### The mean nearest-neighbour distance, minimum direct gap, density and formation energy of crystals that contain indium

The table below lists the mean nearest-neighbour distance, minimum direct gap, density and formation energy of 11 crystals that contain indium, all calculated with vdW-DF-cx in SIESTA.

| crystal | mean nearest-neighbour distance (Å) | minimum direct gap (eV) | density (g/cm³) | formation energy (eV/atom) |
|---|---|---|---|---|
| InB3N4 (P-43m) | 1.7141 | 3.39 | 5.198 | -0.56 |
| AlInO3 (R-3c) | 1.9541 | 2.00 | 6.231 | -2.52 |
| GaIn3O6 (R3) | 2.0654 | 1.27 | 6.948 | -1.74 |
| ScInN2 (R3m) | 2.1122 | 1.38 | 5.160 | -1.06 |
| ScAlIn2N4 (Cmmm) | 2.2020 | 0.92 | 6.452 | -0.85 |
| Zn2In2S5 (R3m) | 2.4137 | 0.23 | 4.301 | -0.69 |
| Sc2GaInS6 (R3) | 2.4890 | 1.67 | 3.738 | -1.48 |
| Al2InSbAs2 (P3m1) | 2.5359 | 0.29 | 4.449 | -0.28 |
| InAgSeS (I2_12_12_1) | 2.5382 | 0.20 | 5.271 | -0.42 |
| GaInSe2 (P-6m2) | 2.5725 | 0.41 | 5.232 | -0.53 |
| Ga3InTe2Se2 (P3m1) | 2.5941 | 0.35 | 5.295 | -0.42 |

In this table, the formation energy shows no clear dependence on the density. Averaged over the 3 crystals that contain sulfur, the density is 4.437 g/cm³. For the remaining crystals it is 5.621 g/cm³. The density ranges from 3.738 g/cm³ for Sc2GaInS6 to 6.948 g/cm³ for GaIn3O6.